Crystals of two elements compared by minimum direct gaps

None of the values below were measured. The minimum direct gaps of these 7 crystals of two elements were calculated with SCAN in VASP. The structures themselves come from an earlier relaxation with r2SCAN+rVV10. The mean atomic mass is not a result of the calculations. It follows directly from the chemical formula.

```
crystal            mean atomic mass (u)  minimum direct gap (eV)
PbS2 (P6_3mc)                        90                     0.50
SnS (Cmcm)                           75                     0.87
SnSe (Pnma)                          99                     1.14
PtS2 (P6_3mc)                        86                     1.40
Ga2Se3 (Pnma)                        75                     1.49
GeH2 (P2_12_12_1)                    25                     1.58
ZrS2 (P6_3mc)                        52                     1.85
```

ZrS2 tops the list for minimum direct gap with 1.85 eV, while PbS2 comes last with 0.50 eV. As a rule, the mean atomic mass falls as the minimum direct gap rises in this table. PtS2 and SnS go against this tendency. PtS2 has the larger minimum direct gap (1.40 eV against 0.87 eV), yet its mean atomic mass is higher than that of SnS: 86 u compared with 75 u.